## Summary of lattice parameter a, band gap and density for crystals of space group R3m that contain nitrogen

This memo collects calculated lattice parameter a, band gap and density for 6 crystals of space group R3m that contain nitrogen. The calculations were run with RPBE in VASP. Unlike the other columns, the mean atomic mass comes from the formula alone, not from the calculations. As a rule, the band gaps obtained with RPBE are somewhat smaller than those found by measurement. Not all of these crystals are known to be makeable. Some exist only on paper, and calculations of this kind do not settle the question.

```
crystal    mean atomic mass (u)  a (Å)  band gap (eV)  density (g/cm³)
VWCN                       65.2   3.05            0.0           10.722
TiMoN                      52.6   3.01            0.0            6.988
ScAl2InN4                  33.7   3.10            1.6            5.292
YScAl2N4                   30.5   3.15            0.4            4.607
ZnSiN2                     30.4   3.11            0.5            4.574
AlBAsN                     31.7   3.29            0.4            4.089
```

- The lattice parameter a and the density mostly move in opposite directions. A crystal with a larger lattice parameter a usually has a lower density.
- Comparing VWCN with TiMoN shows an exception. The lattice parameter a of VWCN is larger (3.05 Å against 3.01 Å), while its density is higher (10.722 g/cm³ against 6.988 g/cm³).
- Of the crystals in the table, AlBAsN has the largest lattice parameter a, at 3.29 Å, and TiMoN has the smallest, at 3.01 Å.
- The mean lattice parameter a is 3.18 Å for the 3 crystals that contain aluminium, and 3.06 Å for all the others.